The table lists the distance to the site's neighbours and change in volume per atom of 8 point defects in crystals that contain platinum, as calculated with PET-OMat-S in UPET 0.3.1.

\begin{tabular}{lrrrr}
\hline
crystal & crystal structure & defect & mean distance to neighbours (Å) & change in volume (\%) \\
\hline
K2PtBr4 & P4/mmm & 6.25\% Se, +2.4\% biaxial strain in the (001) plane & 2.3668 & -0.3 \\
PtS & P4\_2/mmc & Li-doped, cell of 32 atoms & 2.3996 & 0.3 \\
Pt5SiSb & P4/mmm & 5\% Ir & 2.4462 & -0.3 \\
Co3Ni4Pt & P4/mmm & 12.5\% Cu & 2.5818 & 0.5 \\
CuPt7 & Fm-3m & Zn-doped, cell of 32 atoms & 2.7906 & 0.4 \\
Pt4SiGe3 & Pm & 25\% Ag & 2.8186 & 4.1 \\
SrPt2 & cubic Laves & Ba-doped, cell of 24 atoms & 3.3414 & 0.9 \\
LaPt5 & P6/mmm & 25\% Ba & 3.4323 & 1.1 \\
\hline
\end{tabular}

The largest distance to the site's neighbours in the table is found for LaPt5 with 25% Ba (3.4323 Å), the smallest for K2PtBr4 with 6.25% Se (2.3668 Å). In most cases, the distance to the site's neighbours is larger where the change in volume per atom is larger. An exception is formed by Li-doped PtS and Pt5SiSb with 5% Ir: Li-doped PtS has the larger change in volume per atom (0.3 % against -0.3 %), yet its distance to the site's neighbours is smaller (2.3996 Å against 2.4462 Å).